**Effective electron mass and band gap of crystals that contain carbon**

For each of 17 crystals that contain carbon, the effective electron mass and band gap were calculated using HSE06+D3(BJ) as implemented in the unnamed plane-wave code, and the results are collected in the following table.

| crystal | structure | electron mass (mₑ) | band gap (eV) |
|---|---|---|---|
| TeH2C6S2I2 | P-1 | 0.619 | 1.281 |
| SeC2S2N2 | Pnma | 0.780 | 3.310 |
| As2TeH4C | P2_1/c | 0.869 | 1.868 |
| HgH4C3NF2 | P-1 | 1.154 | 3.958 |
| HgH4C3Br2N | P-1 | 1.280 | 3.799 |
| H4C9N2O | C2/m | 1.361 | 2.853 |
| C4S3Cl4 | P-1 | 1.467 | 3.037 |
| C4S3Br4 | P-1 | 1.499 | 2.502 |
| SnAs2H22C16Br6F2 | P-1 | 1.562 | 3.060 |
| HgH4C3NCl2 | P-1 | 1.811 | 4.108 |
| H4C4NO | C2/c | 2.347 | 3.618 |
| ZnH10C10N2F4 | P2_1/c | 2.602 | 3.794 |
| PH2SeC8F3 | P-1 | 3.384 | 2.011 |
| PH2C8OF3 | P-1 | 3.447 | 2.152 |
| ZnH10C10Br4N2 | P2_1/c | 4.079 | 2.842 |
| C8NCl4 | P-1 | 4.444 | 1.854 |
| H3C8NOF2 | P2_1/c | 4.674 | 1.691 |

For the crystals considered here, knowing the band gap gives little indication of the effective electron mass. As2TeH4C and C8NCl4 have almost the same band gap (1.868 eV and 1.854 eV) but clearly different values of effective electron mass (0.869 mₑ and 4.444 mₑ).